# Computed volume per atom, bulk modulus and shear modulus of crystals that contain indium

The following table gives calculated volume per atom, bulk modulus and shear modulus for 17 crystals that contain indium. The calculations used PET-OMAD-S as implemented in UPET.

\begin{tabular}{lrrr}
\hline
crystal & volume per atom (Å³) & bulk modulus (GPa) & shear modulus (GPa) \\
\hline
Al2InB3N6 (P3m1) & 8.857 & 224.3 & 108.1 \\
In2Ag3Au3 (P-6m2) & 17.785 & 111.6 & 24.3 \\
Mg2Al3InS8 (R-3m) & 19.534 & 77.3 & 30.0 \\
Al4InP5 (R3m) & 21.384 & 78.5 & 38.8 \\
Al4GaInAs2P4 (C2) & 21.942 & 74.3 & 37.8 \\
InAuP2 (R3m) & 22.772 & 80.5 & 11.7 \\
Ga2In3AsP4 (R3m) & 23.813 & 66.4 & 32.5 \\
AlIn4P5 (I-4) & 24.286 & 68.1 & 31.8 \\
Al2In3SbP4 (Cm) & 24.893 & 64.1 & 31.2 \\
Al3InSb2As2 (Pm) & 27.105 & 55.4 & 27.1 \\
Li2In4Bi2SeS3 (C2) & 27.445 & 34.6 & 11.6 \\
In4BiP3 (P-43m) & 28.131 & 53.8 & 23.2 \\
Ga2In3Sb3As2 (R3m) & 29.771 & 46.9 & 21.6 \\
Al2Ga2InSb5 (Cm) & 29.890 & 47.9 & 25.2 \\
In4Sb2AsP (P-42m) & 30.518 & 48.4 & 21.8 \\
AlGa2In3Sb6 (C222) & 31.585 & 43.5 & 23.2 \\
GaIn4Sb5 (R3m) & 33.408 & 42.0 & 21.2 \\
\hline
\end{tabular}

Among the crystals listed, GaIn4Sb5 has the largest volume per atom, at 33.408 Å³, and Al2InB3N6 the smallest volume per atom, at 8.857 Å³. In most pairs of crystals, the one whose volume per atom is larger has the lower bulk modulus.

One departure from the trend concerns In4Sb2AsP and Li2In4Bi2SeS3. The volume per atom is 30.518 Å³ for In4Sb2AsP and 27.445 Å³ for Li2In4Bi2SeS3, while the bulk modulus is 48.4 GPa and 34.6 GPa respectively, so the bulk modulus of In4Sb2AsP is higher. The mean volume per atom is 29.596 Å³ for the 7 crystals that contain antimony and 21.595 Å³ for all other crystals in the table.